The table covers 9 crystals of space group P-4m2 that contain oxygen. Their minimum direct gaps were obtained from calculations with TPSS in VASP 6.6.1. Before these calculations, all structures were relaxed with PBE. The mean atomic mass follows directly from the composition and is not a calculated quantity.

```
crystal  mean atomic mass (u)  minimum direct gap (eV)
ZrTiO4                  33.85                    2.547
ZrSiO4                  30.55                    2.502
ZrGeO4                  37.98                    1.119
HfSnO4                  60.20                    1.971
ZrHf3O8                 62.89                    4.493
HfGeO4                  52.52                    1.087
HfPbO4                  74.95                    0.651
ZrHfO4                  55.62                    4.494
HfTiO4                  48.39                    2.482
```

In the table, HfPbO4 has the smallest minimum direct gap, 0.651 eV, and ZrHfO4 the largest, 4.494 eV. Sorting by minimum direct gap leaves the mean atomic mass without a recognizable pattern.